Germanium-doped crystals: calculated maximum gap near the Fermi level and change in volume per atom

We calculated maximum gap near the Fermi level and change in volume per atom for 11 germanium-doped crystals. The method was r2SCAN, and the program was GPAW.

```
crystal    crystal structure                      defect  max. gap near the Fermi level (eV)  change in volume (%)
Al3Ga2As5                R3m  Ge-doped, cell of 30 atoms                                 0.9                   0.8
Al3As2P                I-4m2  Ge-doped, cell of 30 atoms                                 1.7                   0.5
CdP2                  I4_122  Ge-doped, cell of 24 atoms                                 0.9                   1.0
TiO2                   Fd-3m  Ge-doped, cell of 24 atoms                                 3.9                  −1.6
Al4As3P                 Amm2  Ge-doped, cell of 32 atoms                                 1.4                   1.1
NbFeSb          half-Heusler  Ge-doped, cell of 24 atoms                                 0.7                  −1.3
In4SbP3                P-43m  Ge-doped, cell of 32 atoms                                 0.4                  −1.3
AlIn2SbP2              I-4m2  Ge-doped, cell of 30 atoms                                 0.5                  −0.4
BP               zinc blende  Ge-doped, cell of 32 atoms                                 1.4                   0.9
B2PN                     R3m  Ge-doped, cell of 52 atoms                                 0.4                   2.8
In2CdS4                 Ama2  Ge-doped, cell of 28 atoms                                 0.9                  −0.3
```

Averaged over the 3 crystals that contain antimony, the maximum gap near the Fermi level is 0.5 eV. The remaining crystals give 1.4 eV. No clear pattern links the maximum gap near the Fermi level to the change in volume per atom in this set.